The table lists the maximum gap near the Fermi level and maximum atomic spin moment of 13 point defects in crystals that contain oxygen, all calculated with RPBE in VASP 6.6.1. Structure relaxation was done first, with PBEsol, and the values here build on those structures.

| crystal | crystal structure | defect | max. gap near the Fermi level (eV) | max. spin moment of an atom (μB) |
|---|---|---|---|---|
| Na3SbO3 | I-43m | Na vacancy, cell of 27 atoms | 2.7 | 0.1 |
| ScGa2InO6 | R3 | Pb-doped, cell of 40 atoms | 1.6 | 0.2 |
| YTaSi2O8 | I-4m2 | Ta-on-Si antisite (site 2 of 2), cell of 36 atoms | 3.3 | 0.2 |
| Sc2O3 | Ia-3 | Sc interstitial, cell of 41 atoms | 3.4 | 0.3 |
| LiAlO2 | R-3m | Al vacancy, cell of 63 atoms | 6.3 | 0.3 |
| BaTiO3 | Amm2 | Ti vacancy, −1.6% biaxial strain in the (001) plane, cell of 29 atoms | 2.5 | 0.4 |
| AlGaO3 | Cm | Ga vacancy (6-fold site), cell of 29 atoms | 3.4 | 0.4 |
| NaAlSi2O6 | C2/c | Al vacancy, cell of 39 atoms | 5.3 | 0.5 |
| SnSiO4 | P2 | 8.33% N | 1.6 | 0.5 |
| Ba2HfTiO6 | Pmm2 | 16.7% N | 1.1 | 0.5 |
| ZrHf2TiO8 | Pm | Ta-doped, cell of 24 atoms | 3.2 | 0.5 |
| ScAlO3 | R3 | Ti-doped, cell of 40 atoms | 3.8 | 0.8 |
| ZrTi3O8 | C222 | Ti vacancy (site 2 of 2), cell of 35 atoms | 2.1 | 0.8 |

The Al vacancy in LiAlO2 has the largest maximum gap near the Fermi level in the table, 6.3 eV, while Ba2HfTiO6 with 16.7% N has the smallest, 1.1 eV. There is no clear pattern between maximum atomic spin moment and maximum gap near the Fermi level across these crystals.